**Calculated mean nearest-neighbour distance, formation energy and minimum optical phonon frequency of crystals that contain lead**

This table holds 20 crystals that contain lead. Each row gives the mean nearest-neighbour distance, formation energy and minimum optical phonon frequency, calculated with PET-OMat-S in UPET.

\begin{tabular}{lrrrr}
\hline
crystal & structure & mean nearest-neighbour distance (Å) & formation energy (eV/atom) & min. optical phonon at Γ (cm⁻¹) \\
\hline
GdHgPb & P6\_3/mmc & 3.1520 & -0.336 & -40 \\
LaMnPb2 & I4/mmm & 3.1076 & -0.204 & 42 \\
LaZrGa2Pb2 & Amm2 & 2.9503 & -0.320 & 32 \\
Sn2PbS3 & P-3m1 & 2.9367 & -0.465 & -30 \\
CoAg2Pb & Heusler & 2.9160 & 0.476 & 80 \\
GePbCl4 & R-3m & 2.8810 & -1.067 & -110 \\
HgPb2Te2Se & I4/mmm & 2.8453 & -0.274 & -56 \\
LaNi3Pb2 & P6/mmm & 2.7631 & -0.019 & -69 \\
SiSn3Pb2 & Cm & 2.7526 & 0.194 & 20 \\
Si3Pb5 & R3m & 2.7208 & 0.429 & -26 \\
GePbSb2TeSe4 & Cm & 2.7037 & -0.245 & -84 \\
Cd3Pb2SeS4 & Imm2 & 2.6776 & -0.518 & -32 \\
Ca6PbBiN2 & Fm-3m & 2.6644 & -0.912 & 68 \\
Zn2PbAsP & P4mm & 2.6111 & -0.039 & 38 \\
MgPbAsP & I2\_12\_12\_1 & 2.6080 & -0.119 & 48 \\
BaZn4Pb7S12 & Pm & 2.5423 & -0.714 & 14 \\
GePb6C5 & Cm & 2.3585 & 1.304 & 41 \\
ZnCu2PbS4 & Pmn2\_1 & 2.3512 & -0.369 & 41 \\
Li2PbPN & P4/mmm & 2.2662 & -0.014 & -78 \\
Si4GePbN8 & Pm & 1.7793 & -0.506 & 59 \\
\hline
\end{tabular}

Compare the minimum optical phonon frequency with the formation energy. No clear trend links them in this set. Look for negative values in the phonon frequencies. Each one stands for an imaginary frequency, and any imaginary frequency tells us the structure is unstable in this form.